**Crystals that contain iron: calculated density of states near the Fermi level and net spin moment per atom**

The following table gathers calculated values of the density of states near the Fermi level and net spin moment per atom for 12 crystals that contain iron. All of them come from vdW-DF calculations carried out in SIESTA. All structures were first relaxed with PBEsol and then used as they were.

| crystal | DOS within 0.2 eV of the Fermi level (states/eV per atom) | net moment per atom (μB) |
|---|---|---|
| Fe6CoNi (Amm2) | 0.9 | 2.16 |
| Fe3Pd (Cu3Au type) | 1.1 | 2.09 |
| Fe4Co2NiPd (P4mm) | 0.9 | 1.92 |
| Fe3Ni (Cu3Au type) | 1.3 | 1.72 |
| FeNi (P4/mmm) | 0.6 | 1.60 |
| Fe2CoNi2 (R3m) | 1.1 | 1.56 |
| MnFeCo3Ni3 (P-4m2) | 1.1 | 1.41 |
| FeCoNiPt (Pmmm) | 0.7 | 1.38 |
| MnFeCo3Ni3 (Pmm2) | 1.2 | 1.32 |
| MnFePd6 (P4/mmm) | 0.7 | 1.09 |
| FeNi3 (R-3m) | 1.2 | 1.07 |
| MnFePt6 (P4/mmm) | 0.8 | 1.07 |

Averaged over the 4 crystals that contain manganese, the net spin moment per atom is 1.22 μB, compared with 1.69 μB for the remaining ones. The net spin moment per atom does not follow the density of states near the Fermi level in any recognisable way across this set.